**Results for crystals of space group Aem2: formation energies**

Calculations with PBEsol in VASP gave the formation energies shown below for 15 crystals of space group Aem2. The mean atomic mass is not a calculated result. It follows from the chemical formula.

| crystal | formation energy (eV/atom) | mean atomic mass (u) |
|---|---|---|
| CdPbAs2 | 0.09 | 117 |
| CdSiAs2 | -0.05 | 73 |
| MgIn2SnAs4 | -0.22 | 84 |
| Al2GaInN4 | -0.87 | 37 |
| Ag2HgGeTe3Se | -0.08 | 119 |
| CdSnAs2 | -0.06 | 95 |
| AlGaInBiSb4 | 0.06 | 113 |
| MgGa2SiAs4 | -0.26 | 61 |
| Cu2HgSnTe4 | -0.11 | 120 |
| CaCu2GeTe4 | -0.34 | 94 |
| ScAl2InN4 | -1.15 | 34 |
| CdCu2GeS4 | -0.42 | 55 |
| ZnAg2SnTe4 | -0.12 | 114 |
| GaAuTeS | -0.21 | 107 |
| Al4SbAs2P | -0.36 | 51 |

The formation energy is highest for CdPbAs2, at 0.09 eV/atom, and lowest for ScAl2InN4, at -1.15 eV/atom. Sorting by formation energy shows a tendency: a higher formation energy is usually paired with a higher mean atomic mass. One exception is CdSiAs2 against ZnAg2SnTe4: CdSiAs2 has the higher formation energy (-0.05 eV/atom against -0.12 eV/atom), yet its mean atomic mass is lower (73 u against 114 u). Likewise, AlGaInBiSb4 and Cu2HgSnTe4 do not follow the tendency: although the formation energy of AlGaInBiSb4 (0.06 eV/atom) is higher than that of Cu2HgSnTe4 (-0.11 eV/atom), the mean atomic mass of AlGaInBiSb4 (113 u) is lower than that of Cu2HgSnTe4 (120 u). For the 4 crystals that contain aluminium, the mean formation energy is -0.58 eV/atom, compared with -0.16 eV/atom for the others.